**Density and volume per atom calculated for crystals of four elements**

The following table reports calculated density and volume per atom for 8 crystals of four elements, obtained with WC in SIESTA.

```
crystal           density (g/cm³)  volume per atom (Å³)
Zr4Sn2CN (P-3m1)             7.49                  17.4
Ta2NbVO10 (Amm2)             4.87                  16.2
ScVSiGe (Pm)                 5.17                  15.8
Ni2Pt2Si3Ge (Pm)             9.95                  13.9
ZrTiPb2O6 (I4mm)             8.10                  13.3
NaNb2AgO6 (R3)               5.67                  12.1
Zr2Nb2MoN5 (R3m)             8.07                  11.0
Zr2TiNbO8 (I-4)              5.76                  10.8
```

We find no evident connection between the volume per atom and the density for this set of crystals. Dividing the mean atomic mass, in u, by the volume per atom, in Å³, and multiplying the result by 1.6605 yields the density in g/cm³. For the 4 crystals that contain niobium, we obtain a mean volume per atom of 12.5 Å³, while the rest average 15.1 Å³.